## Point defects in crystals that contain selenium and their calculated change in volume per atom and distance to the site's neighbours

We computed the change in volume per atom and distance to the site's neighbours of 14 point defects in crystals that contain selenium with PET-OMat-S+D3(BJ) in UPET 0.3.1. The values are listed below.

| crystal | crystal structure | defect | change in volume (%) | mean distance to neighbours (Å) |
|---|---|---|---|---|
| InSe | P-6m2 | Re-doped, cell of 32 atoms | -1.14 | 2.45 |
| Ga2TeSe | R3m | 14.3% As, −0.5% biaxial strain in the (0001) plane | -0.92 | 2.47 |
| ZrHf2Se3S3 | P3m1 | V-doped, cell of 36 atoms | -2.04 | 2.49 |
| W3MoSe6S2 | P3m1 | Cl-doped, cell of 36 atoms | 0.40 | 2.50 |
| Zn2SeS | P-4m2 | Cd-doped, cell of 32 atoms | 1.62 | 2.51 |
| HfSeS | P3m1 | 25% Cl | -2.47 | 2.63 |
| Zr2SeS3 | P3m1 | 8.33% As | -0.30 | 2.67 |
| Sn2SeS3 | P3m1 | As-doped, cell of 24 atoms | 0.02 | 2.69 |
| MoSeS | P-3m1 | Te-doped, cell of 24 atoms | 2.79 | 2.70 |
| Al2SeS | P-6m2 | I-doped, cell of 72 atoms | 1.26 | 2.75 |
| HfSe2 | CdI2 type | Lu-doped, cell of 27 atoms | 1.07 | 2.75 |
| GaAgSe2 | I-42d | 12.5% Pb | 2.79 | 2.80 |
| Cd5Se2S3 | Cm | 25% Bi | 2.68 | 2.83 |
| GaSe | P6_3/mmc | 25% Bi, −0.8% biaxial strain in the (0001) plane | 4.86 | 2.85 |

At the two ends of the range in change in volume per atom are GaSe with 25% Bi, with 4.86 %, and HfSeS with 25% Cl, with -2.47 %. Looking down the table, one sees that the distance to the site's neighbours mostly follows the change in volume per atom: crystals with a larger change in volume per atom usually have a larger distance to the site's neighbours.

The trend does not hold for Ga2TeSe with 14.3% As and HfSeS with 25% Cl. Although Ga2TeSe with 14.3% As has the larger change in volume per atom of the two (-0.92 % against -2.47 %), its distance to the site's neighbours is smaller than that of HfSeS with 25% Cl (2.47 Å against 2.63 Å). Cd-doped Zn2SeS and As-doped Sn2SeS3 are likewise an exception, since Cd-doped Zn2SeS has the larger change in volume per atom, 1.62 % compared with 0.02 %, but a distance to the site's neighbours that is smaller: 2.51 Å compared with 2.69 Å.